**Computed mean nearest-neighbour distance and formation energy of crystals of the Cu3Au type that contain rhodium**

Calculations with LDA in GPAW 26.7.0 gave mean nearest-neighbour distance and formation energy for 9 crystals of the Cu3Au type that contain rhodium. The table collects the results. Unlike the other columns, the mean atomic mass follows directly from the formula.

| crystal | mean atomic mass (u) | mean nearest-neighbour distance (Å) | formation energy (eV/atom) |
|---|---|---|---|
| Al3Rh | 46 | 2.7000 | −0.49 |
| TiRh3 | 89 | 2.6699 | −0.65 |
| VRh3 | 90 | 2.6397 | −0.39 |
| NbRh3 | 100 | 2.7031 | −0.56 |
| AgRh3 | 104 | 2.7032 | 0.29 |
| Ag3Rh | 107 | 2.7869 | 0.23 |
| HfRh3 | 122 | 2.7359 | −0.75 |
| AuRh3 | 126 | 2.7191 | 0.22 |
| Au3Rh | 173 | 2.8280 | 0.18 |

The mean nearest-neighbour distance ranges from 2.6397 Å for VRh3 to 2.8280 Å for Au3Rh. Crystals with a larger mean nearest-neighbour distance mostly have a higher mean atomic mass as well. The rule has exceptions. The tendency fails for Al3Rh and VRh3. The mean nearest-neighbour distance is 2.7000 Å for Al3Rh and 2.6397 Å for VRh3. The mean atomic mass is 46 u for Al3Rh and 90 u for VRh3, so that of Al3Rh is lower. Ag3Rh and AuRh3 form another exception. Ag3Rh has the larger mean nearest-neighbour distance of the two, at 2.7869 Å against 2.7191 Å. Its mean atomic mass, however, is lower than that of AuRh3, at 107 u against 126 u. For Al3Rh the mean nearest-neighbour distance is 2.7000 Å, close to the 2.7032 Å of AgRh3. The mean atomic mass of Al3Rh, 46 u, differs clearly from the 104 u of AgRh3.